The table below lists the elastic constant C11 and Debye temperature of 16 crystals that contain cadmium. All values were calculated with PET-OMat-S in UPET.

| crystal | C11 (GPa) | elastic Debye temperature (K) |
|---|---|---|
| Al3CdNi12 (P4/mmm) | 225 | 441 |
| MgZn3Cd2O6 (P3m1) | 150 | 348 |
| MgZn2Cd2S5 (R3m) | 87 | 282 |
| InCd2CuS4 (I-42m) | 74 | 249 |
| CdO (wurtzite) | 124 | 247 |
| ErYCdAg (F-43m) | 85 | 207 |
| ScCd2 (I4_1/amd) | 78 | 198 |
| CsCd4P3 (P4/mmm) | 69 | 185 |
| Cd7HgSe8 (P3m1) | 67 | 180 |
| ZnCd5Te4Se2 (P3m1) | 58 | 172 |
| MnCd4Te4Se (R3m) | 59 | 164 |
| CdCuSe2 (R3m) | 66 | 159 |
| NaCdSb (P4/nmm) | 48 | 145 |
| MnCdTe2 (P-3m1) | 65 | 141 |
| CdAu5 (F-43m) | 124 | 133 |
| CdPb4Te4Se (R3m) | 50 | 117 |

Among these crystals, NaCdSb had the lowest elastic constant C11 (48 GPa) and Al3CdNi12 the highest (225 GPa). Crystals with a higher Debye temperature generally also had a higher elastic constant C11. An exception to this tendency was Cd7HgSe8: its Debye temperature was higher than that of CdAu5 (180 K against 133 K), yet its elastic constant C11 was lower (67 GPa against 124 GPa). Among the crystals in the table, 5 contain selenium. Their mean elastic constant C11 was 60 GPa, while that of the others was 103 GPa.